**Calculated volume per atom and density of crystals that contain aluminium**

Here we look at 8 crystals that contain aluminium. Their volume per atom and density were calculated in UPET with PET-OMAD-S, and the table below shows the results.

| crystal | structure | volume per atom (Å³) | density (g/cm³) |
|---|---|---|---|
| AlGa3Bi3P | Cm | 28.359 | 6.544 |
| AlInP2 | F-43m | 22.825 | 3.706 |
| AlW4C3 | P6_3/mmc | 11.868 | 13.963 |
| Al2GaSbN4 | P-42m | 12.598 | 4.967 |
| Al3B3PN5 | Amm2 | 10.754 | 2.759 |
| Al2In3Sb5 | Cm | 32.321 | 5.175 |
| ScAlIn2O6 | P4/mmm | 11.394 | 5.794 |
| LaAl2BiO6 | R32 | 10.859 | 7.613 |

The volume per atom ranges from 10.754 Å³ for Al3B3PN5 up to 32.321 Å³ for Al2In3Sb5. If you compare the density with the volume per atom, you will not find a consistent pattern in this table. The density of a crystal follows directly from two numbers: the mean atomic mass and the volume per atom. Their quotient, taken in u per Å³ and multiplied by 1.6605, is the density in g/cm³.